### Crystals of three elements: band gaps

The table lists band gaps for 7 crystals of three elements, calculated with LAK in VASP. Before these calculations, each structure was relaxed with PBEsol. The formula alone gives the mean atomic mass. It is not a calculated result.

| crystal | mean atomic mass (u) | band gap (eV) |
|---|---|---|
| FeCo6Pt (P4/mmm) | 75.6 | 0.0 |
| MgCO3 (R-3c) | 16.9 | 5.9 |
| Al5Sb2As3 (Cm) | 60.3 | 1.6 |
| FePbO2 (P4/mmm) | 73.8 | 0.0 |
| Mg3CdTe4 (Cm) | 87.0 | 2.6 |
| K3NaCl4 (Pm-3m) | 35.3 | 5.6 |
| CeNiSn (Pnma) | 105.8 | 0.0 |

In most cases a crystal with a larger band gap has a lower mean atomic mass. Compared with FePbO2, Mg3CdTe4 has the larger band gap (2.6 eV against 0.0 eV), yet its mean atomic mass of 87.0 u is higher than the 73.8 u of FePbO2.